# Distance to the site's neighbours, density of states near the Fermi level and substitution energy across tantalum-doped crystals

The table below covers 7 tantalum-doped crystals. The distance to the site's neighbours, density of states near the Fermi level and substitution energy in it were calculated with PBEsol, using VASP.

| crystal | crystal structure | defect | mean distance to neighbours (Å) | DOS within 0.4 eV of the Fermi level (states/eV per atom) | substitution energy (eV) |
|---|---|---|---|---|---|
| W3MoSi8 | P2/m | Ta-doped, cell of 24 atoms | 2.627 | 0.2 | -0.11 |
| Hf2CO | R-3m | Ta-doped, cell of 28 atoms | 2.272 | 0.3 | 1.40 |
| HfNbCN | R3m | Ta-doped, cell of 28 atoms | 2.212 | 0.3 | -0.02 |
| WSiC2 | P3m1 | Ta-doped, cell of 32 atoms | 2.104 | 0.3 | -0.87 |
| NbWC | P3m1 | Ta-doped, cell of 27 atoms | 2.149 | 0.4 | -0.82 |
| W2MoN3 | P-6m2 | Ta-doped, cell of 24 atoms | 2.176 | 0.4 | -2.20 |
| Ti3WO8 | Cmmm | Ta-doped, cell of 24 atoms | 2.000 | 0.5 | 1.17 |

Now compare distance to the site's neighbours with density of states near the Fermi level: crystals with a larger distance to the site's neighbours mostly have a lower density of states near the Fermi level. Not every crystal fits, though. Ta-doped W2MoN3 has a distance to the site's neighbours of 2.176 Å against 2.104 Å for Ta-doped WSiC2, but its density of states near the Fermi level, at 0.4 states/eV per atom, is higher than the 0.3 states/eV per atom of Ta-doped WSiC2. For distance to the site's neighbours, the two ends are Ta-doped W3MoSi8 at 2.627 Å and Ta-doped Ti3WO8 at 2.000 Å.